## Outward shift of the neighbours and maximum shift of a host atom computed for point defects in crystals that contain selenium

Calculations with PBE in VASP 6.6.1 yielded the outward shift of the neighbours and maximum shift of a host atom of 16 point defects in crystals that contain selenium, which are listed below.

```json
[
  {"crystal": "Hf3Te3Se2S", "crystal structure": "–", "defect": "Se-on-Te antisite (site 3 of 3), sheet, cell of 27 atoms", "mean outward shift of neighbours (Å)": -0.030, "max. shift of a host atom (Å)": 0.0},
  {"crystal": "MgZnSe2", "crystal structure": "P6_3mc", "defect": "Mg vacancy, cell of 31 atoms", "mean outward shift of neighbours (Å)": -0.049, "max. shift of a host atom (Å)": 0.1},
  {"crystal": "Sn4Te2SeS", "crystal structure": "P2/m", "defect": "S vacancy, −1.5% biaxial strain in the (001) plane, cell of 31 atoms", "mean outward shift of neighbours (Å)": -0.057, "max. shift of a host atom (Å)": 0.1},
  {"crystal": "In4TeSeS2", "crystal structure": "–", "defect": "Te-on-S antisite (site 1 of 2), sheet, cell of 32 atoms", "mean outward shift of neighbours (Å)": 0.075, "max. shift of a host atom (Å)": 0.1},
  {"crystal": "Mg4TeSeS2", "crystal structure": "P3m1", "defect": "Mg vacancy (next to 3 S and 1 Se), cell of 31 atoms", "mean outward shift of neighbours (Å)": 0.059, "max. shift of a host atom (Å)": 0.2},
  {"crystal": "Al2GaInSe6", "crystal structure": "R3", "defect": "In-on-Al antisite (site 2 of 2), cell of 40 atoms", "mean outward shift of neighbours (Å)": 0.139, "max. shift of a host atom (Å)": 0.2},
  {"crystal": "Be4CdSe4S", "crystal structure": "Imm2", "defect": "Be vacancy (next to 4 Se), cell of 29 atoms", "mean outward shift of neighbours (Å)": 0.033, "max. shift of a host atom (Å)": 0.2},
  {"crystal": "InAuSe2", "crystal structure": "–", "defect": "Au-on-Se antisite (4-fold site), sheet, cell of 36 atoms", "mean outward shift of neighbours (Å)": 0.170, "max. shift of a host atom (Å)": 0.2},
  {"crystal": "SnPb2SeS2", "crystal structure": "P3m1", "defect": "S-on-Pb antisite (next to 3 S and 3 Se), cell of 24 atoms", "mean outward shift of neighbours (Å)": 0.036, "max. shift of a host atom (Å)": 0.4},
  {"crystal": "Cd4Se3S", "crystal structure": "P-43m", "defect": "S vacancy, cell of 31 atoms", "mean outward shift of neighbours (Å)": -0.041, "max. shift of a host atom (Å)": 0.7},
  {"crystal": "Zn3Cd2SeS4", "crystal structure": "R3m", "defect": "S vacancy (next to 1 Cd and 3 Zn), cell of 29 atoms", "mean outward shift of neighbours (Å)": 0.010, "max. shift of a host atom (Å)": 0.8},
  {"crystal": "TeSe2", "crystal structure": "P4_32_12", "defect": "Te vacancy, cell of 23 atoms", "mean outward shift of neighbours (Å)": -0.127, "max. shift of a host atom (Å)": 0.9},
  {"crystal": "Cu2SeS", "crystal structure": "P3m1", "defect": "Se vacancy (site 3 of 3), cell of 35 atoms", "mean outward shift of neighbours (Å)": 0.883, "max. shift of a host atom (Å)": 1.2},
  {"crystal": "Bi2Se3O10", "crystal structure": "C2/c", "defect": "Se vacancy (4-fold site), cell of 29 atoms", "mean outward shift of neighbours (Å)": -0.690, "max. shift of a host atom (Å)": 1.6},
  {"crystal": "Hg6TeSe2S3", "crystal structure": "P3m1", "defect": "S vacancy (site 3 of 3), cell of 35 atoms", "mean outward shift of neighbours (Å)": 0.041, "max. shift of a host atom (Å)": 1.7},
  {"crystal": "HgCdSe2", "crystal structure": "P3m1", "defect": "Se vacancy (next to 1 Cd and 3 Hg), cell of 35 atoms", "mean outward shift of neighbours (Å)": -0.102, "max. shift of a host atom (Å)": 1.8}
]
```

The maximum shift of a host atom is largest for the Se vacancy in HgCdSe2 (1.8 Å) and smallest for the Se-on-Te antisite in Hf3Te3Se2S (0.0 Å). We find no systematic dependence of the outward shift of the neighbours on the maximum shift of a host atom among these crystals. For the 3 crystals that contain indium, the mean maximum shift of a host atom amounts to 0.2 Å. The remaining crystals average 0.7 Å.